Table: density, volume per atom and lattice parameter b for crystals of space group P2/m that contain sulfur

This page gives calculated density, volume per atom and lattice parameter b for 10 crystals of space group P2/m that contain sulfur. The calculations were done in SIESTA at the LDA level.

\begin{tabular}{lrrr}
\hline
crystal & density (g/cm³) & volume per atom (Å³) & b (Å) \\
\hline
ZrTi3S8 & 3.719 & 18.3 & 3.401 \\
TiMoS4 & 4.330 & 17.4 & 3.213 \\
NbMoS4 & 4.990 & 17.6 & 3.204 \\
Ga4Se3S3 & 5.118 & 19.9 & 3.596 \\
TaNb3S8 & 5.418 & 18.3 & 3.270 \\
TaSnS4 & 5.782 & 20.5 & 3.488 \\
TiPtS4 & 5.878 & 17.5 & 3.455 \\
ZrHf3S8 & 5.923 & 20.6 & 3.562 \\
ZrPtS4 & 6.132 & 18.7 & 3.578 \\
Cd8Se5S3 & 6.890 & 20.9 & 3.894 \\
\hline
\end{tabular}

The largest volume per atom in the table belongs to Cd8Se5S3 (20.9 Å³), the smallest volume per atom to TiMoS4 (17.4 Å³). On the whole, the volume per atom and the lattice parameter b go up together: a larger volume per atom tends to come with a larger lattice parameter b. TaNb3S8 and TiPtS4 do not follow this. The volume per atom of TaNb3S8 is larger (18.3 Å³ versus 17.5 Å³), but its lattice parameter b of 3.270 Å is smaller than the 3.455 Å of TiPtS4. The mean volume per atom is 17.7 Å³ for the 3 crystals that contain titanium and 19.5 Å³ for all other crystals in the table.